Electronic permittivity, Debye temperature, band gap and formation energy, crystals of space group C2

11 crystals of space group C2. Columns: electronic permittivity, Debye temperature, band gap and formation energy. Values calculated with PBEsol, run in VASP 6.6.1.

```
crystal,electronic relative permittivity,elastic Debye temperature (K),band gap (eV),formation energy (eV/atom)
YInSi2O7,3.38,520,3.621,-2.84
Li4ZrTiO6,4.71,700,2.951,-2.78
Mg3ZnSi4O12,2.94,608,4.086,-2.76
AlB2BiO6,3.07,282,4.101,-2.35
Si2CO6,2.79,692,6.134,-2.23
SiGe2SnO8,2.95,293,2.906,-1.91
Ge2SnO6,3.38,235,2.570,-1.60
Mg3Zn2CdS6,5.03,311,2.345,-1.07
HfSi3Ge2N8,5.83,605,1.950,-0.83
ZrSi3Ge2N8,5.99,650,1.841,-0.80
Si3Ge3N8,5.19,772,2.940,-0.67
```

- The highest Debye temperature belongs to Si3Ge3N8 (772 K) and the lowest to Ge2SnO6 (235 K).
- Debye temperature versus electronic permittivity: no discernible pattern.
- 3 crystals contain nitrogen. Their mean Debye temperature is 676 K, against 455 K for the rest.